Calculated volume per atom, maximum zone-centre phonon frequency without LO shift and minimum direct gap of crystals that contain silicon

Below are 11 crystals that contain silicon. Their volume per atom, maximum zone-centre phonon frequency without LO shift and minimum direct gap come from calculations with HISS in the unnamed plane-wave code.

```
crystal               volume per atom (Å³)  max. phonon at Γ, no LO shift (cm⁻¹)  minimum direct gap (eV)
Mg2Si (antifluorite)                21.145                                285.34                     2.92
CdSiAs2 (I-42d)                     23.585                                411.16                     1.97
Sr2SiO4 (I4/mmm)                    11.788                                651.99                     7.06
SiPb2O4 (I4/mmm)                    13.001                                740.06                     3.46
Cd2SiO4 (I4/mmm)                    10.244                                808.43                     4.92
Zn2SiSnO6 (R3)                       9.598                                820.74                     5.48
HfZn2SiO6 (R3)                       9.835                                840.59                     6.56
MgSiO3 (Cmcm)                        7.981                                865.97                     8.64
Zr2SiGeO8 (I-4m2)                   11.178                               1007.63                     7.83
Hf2SiGeO8 (I-4m2)                   11.077                               1018.21                     8.17
Ti2SiGeO8 (I-4m2)                    9.834                               1021.90                     5.35
```

In the table, the minimum direct gap ranges from 1.97 eV for CdSiAs2 to 8.64 eV for MgSiO3. So MgSiO3 has the largest minimum direct gap and CdSiAs2 the smallest minimum direct gap. In most cases, a higher maximum zone-centre phonon frequency without LO shift goes with a larger minimum direct gap. There may be exceptions. Ti2SiGeO8 does not fit the trend when compared with Sr2SiO4. It has the higher maximum zone-centre phonon frequency without LO shift of the two (1021.90 cm⁻¹ and 651.99 cm⁻¹). However, its minimum direct gap is smaller (5.35 eV and 7.06 eV). We can follow one element down its group: Ti2SiGeO8 5.35 eV, Zr2SiGeO8 7.83 eV, Hf2SiGeO8 8.17 eV. The minimum direct gap grows from each crystal to the next. The mean minimum direct gap is 7.12 eV for the 3 crystals that contain germanium. It is 5.13 eV for the other crystals.